## Computed volume per atom and minimum optical phonon frequency for a set of crystals of two elements

Calculations with PBE+D3, carried out in GPAW, gave the volume per atom and minimum optical phonon frequency of 7 crystals of two elements shown in the table.

```
crystal     structure  volume per atom (Å³)  min. optical phonon at Γ (cm⁻¹)
InN          wurtzite                15.721                            82.87
Ag2O            Pn-3m                18.365                            41.16
InAs         wurtzite                28.703                            37.02
Li2Se    antifluorite                17.162                           302.35
SiS2            I-42d                22.051                           122.65
BaS         NiAs type                32.922                            49.77
InSb         wurtzite                35.154                            28.50
```

- Among these crystals, the volume per atom reached its maximum of 35.154 Å³ for InSb and its minimum of 15.721 Å³ for InN.
- When the crystals were compared pairwise, the one with the higher minimum optical phonon frequency usually had the smaller volume per atom.
- The trend was broken by Li2Se and InN: although the minimum optical phonon frequency was higher for Li2Se (302.35 cm⁻¹) than for InN (82.87 cm⁻¹), the volume per atom of Li2Se was larger, at 17.162 Å³ against 15.721 Å³.